**Density of states near the Fermi level, formation energy and mean nearest-neighbour distance of crystals of three elements**

Calculations with rSCAN, carried out in GPAW, yielded the density of states near the Fermi level, formation energy and mean nearest-neighbour distance of the 7 crystals of three elements shown in the table.

| crystal | structure | DOS within 0.2 eV of the Fermi level (states/eV per atom) | formation energy (eV/atom) | mean nearest-neighbour distance (Å) |
|---|---|---|---|---|
| ScRuGe | P-62m | 0.26 | -0.8660 | 2.595 |
| AlCo2Si2 | P-3m1 | 0.29 | -0.4472 | 2.274 |
| ZnAlAu | half-Heusler | 0.33 | -0.2964 | 2.606 |
| AlCo2Ge2 | P-3m1 | 0.37 | -0.1923 | 2.373 |
| VW2N3 | P-6m2 | 0.48 | -0.6203 | 2.136 |
| ZnAlCo | half-Heusler | 0.53 | 0.0776 | 2.419 |
| Sc6Al2O | Fm-3m | 1.01 | -0.9966 | 2.394 |

With 2.606 Å, the mean nearest-neighbour distance of ZnAlAu is the largest in the table. That of VW2N3, 2.136 Å, is the smallest. No consistent connection is found here between mean nearest-neighbour distance and density of states near the Fermi level.